**Screening results: density and mean nearest-neighbour distance for crystals that contain indium**

For this screening we calculated the density and mean nearest-neighbour distance of 7 crystals that contain indium using PBE+D3(BJ) as implemented in CP2K 2026.2, and the results are collected in the table. The column with the mean atomic mass needs no calculation, since it follows from the chemical formula.

```
crystal             density (g/cm³)  mean nearest-neighbour distance (Å)  mean atomic mass (u)
In2O3 (R-3c)                    7.0                                2.154                 55.53
InCu3O2 (R-3m)                  5.9                                1.962                 56.24
Ga3InAs4 (P-43m)                5.3                                2.503                 77.96
In4SbP3 (P-43m)                 5.0                                2.610                 84.25
GaIn3As4 (R3m)                  5.4                                2.579                 89.23
InAs (zinc blende)              5.5                                2.655                 94.87
In4SbAs3 (P-43m)                5.5                                2.690                100.73
```

Crystals with a larger mean nearest-neighbour distance mostly have a higher mean atomic mass as well, though the trend is not strict. An exception to this trend shows up with In2O3 and InCu3O2. Although In2O3 has the larger mean nearest-neighbour distance of the two (2.154 Å against 1.962 Å), its mean atomic mass is lower, at 55.53 u against 56.24 u. In4SbAs3 stands out with the largest mean nearest-neighbour distance in the table (2.690 Å), and InCu3O2 has the smallest mean nearest-neighbour distance (1.962 Å).